The following table gives 6 hafnium-doped crystals together with their gap between filled and empty levels, distance to the site's neighbours and change in volume per atom, as obtained from r2SCAN+D3(BJ) calculations run in the unnamed code.

```
crystal    crystal structure                      defect  gap between filled and empty levels (eV)  mean distance to neighbours (Å)  change in volume (%)
Zr3TiO8                I-42m  Hf-doped, cell of 48 atoms                                     3.884                           2.0383                −0.130
SrZrTeO6                P312  Hf-doped, cell of 54 atoms                                     3.460                           2.0859                −0.111
ZnTe                wurtzite  Hf-doped, cell of 36 atoms                                     0.232                           2.7897                 1.632
Sb2Te2Se                R-3m  Hf-doped, cell of 35 atoms                                     0.000                           2.8024                 0.294
Sc5GaN6                P-3m1  Hf-doped, cell of 48 atoms                                     0.000                           2.2064                 0.004
Sr2LaRuO6                R-3  Hf-doped, cell of 40 atoms                                     0.000                           2.0950                −3.877
```

The distance to the site's neighbours of Hf-doped SrZrTeO6, 2.0859 Å, is close to the 2.0950 Å of Hf-doped Sr2LaRuO6, but the two crystals are clearly apart in gap between filled and empty levels, with 3.460 eV and 0.000 eV. A larger distance to the site's neighbours and a smaller gap between filled and empty levels tend to go together in these crystals, even if not every crystal fits the pattern. Look at Hf-doped ZnTe and Hf-doped Sr2LaRuO6 to see that the rule is not strict: Hf-doped ZnTe has a larger distance to the site's neighbours (2.7897 Å against 2.0950 Å), but a larger gap between filled and empty levels (0.232 eV against 0.000 eV).